Values of minimum optical phonon frequency, Young's modulus and mean nearest-neighbour distance for 13 crystals of space group C2/m that contain aluminium follow. They were calculated with PET-MAD-S 1.6 in UPET. Mean atomic masses follow from the formulas, not from the calculations.

| crystal | min. optical phonon at Γ (cm⁻¹) | Young's modulus (GPa) | mean atomic mass (u) | mean nearest-neighbour distance (Å) |
|---|---|---|---|---|
| Ti2NbAl9 | 128.21 | 212.2 | 36 | 2.7036 |
| HfNbAl6 | 146.76 | 229.4 | 54 | 2.7282 |
| AlWSe4 | 54.23 | 94.8 | 88 | 2.4438 |
| Sc5AlN6 | 183.50 | 395.0 | 28 | 2.1702 |
| TiTaAl6 | 158.28 | 224.2 | 49 | 2.7042 |
| AlGaTe3 | -42.26 | 56.3 | 96 | 2.6616 |
| AlGaSe3 | -50.17 | 84.8 | 67 | 2.4338 |
| Y2Al3As2 | 85.65 | 113.8 | 58 | 2.7330 |
| TiAl6W | 151.61 | 231.7 | 49 | 2.6794 |
| Sr4VAlO8 | -233.49 | 205.6 | 40 | 2.0750 |
| Al6CuRu2 | 87.96 | 184.1 | 48 | 2.5604 |
| AlGaS3 | -31.72 | 109.3 | 39 | 2.2946 |
| Li3Al2Bi2 | 14.58 | 39.6 | 70 | 2.8094 |

A higher minimum optical phonon frequency tends to go with a higher Young's modulus, with some exceptions. The trend does not hold for AlWSe4 and Sr4VAlO8. AlWSe4 has the higher minimum optical phonon frequency, 54.23 cm⁻¹ against -233.49 cm⁻¹, but its Young's modulus is lower, 94.8 GPa against 205.6 GPa. For the 3 crystals that contain gallium, the Young's modulus averages 83.5 GPa. The remaining crystals average 193.0 GPa. Negative frequencies in this table denote imaginary frequencies. They indicate that the structure is not stable in this form.